Volume per atom and density of crystals that contain germanium

I calculated the volume per atom and density of 17 crystals that contain germanium with PBEsol, using VASP 6.6.1, and collected the results in the table below. Note on the mean atomic mass: it is derived from the formula, not from the calculations.

```
crystal,structure,volume per atom (Å³),density (g/cm³),mean atomic mass (u)
Si5GeSn2,Amm2,23.6,4.0,56.3
Si5Ge6C,P3m1,19.7,4.1,49.0
Cd2GeSnAsP3,Cm,24.3,5.0,73.0
SrTi2GeO6,P4/mmm,11.6,5.0,35.2
MgZnSiGeO6,R3,9.4,5.1,28.6
Ge7Sn,P3m1,24.2,5.4,78.4
ZrNb2GeO8,Pmm2,10.6,6.2,39.8
Ge4SnPb,P2_1,27.3,6.2,102.7
Zr2HfGeO8,Pmmm,11.9,6.5,46.8
Co8Si7Ge,Cm,11.5,6.7,46.3
Mo2Si3Ge,Aem2,13.7,7.1,58.1
LaRhGe3,I4mm,19.4,7.9,91.9
PrFe2Ge2,I4/mmm,15.9,8.3,79.6
ZnGeBi2O6,R3,12.2,8.9,65.2
NbW2Si5Ge,Cm,14.0,8.9,74.8
Ti2TaPd3Si2Ge,Pm,14.8,9.0,80.5
NbPdGe,P4/nmm,16.3,9.2,90.7
```

As a rule, the volume per atom is larger where the mean atomic mass is higher, though not in every case. Against this tendency, the volume per atom of NbW2Si5Ge (14.0 Å³) is smaller than that of Si5Ge6C (19.7 Å³), although NbW2Si5Ge has a higher mean atomic mass (74.8 u against 49.0 u). Averaged over the 4 crystals that contain tin, the volume per atom is 24.9 Å³. For the rest it is 13.9 Å³.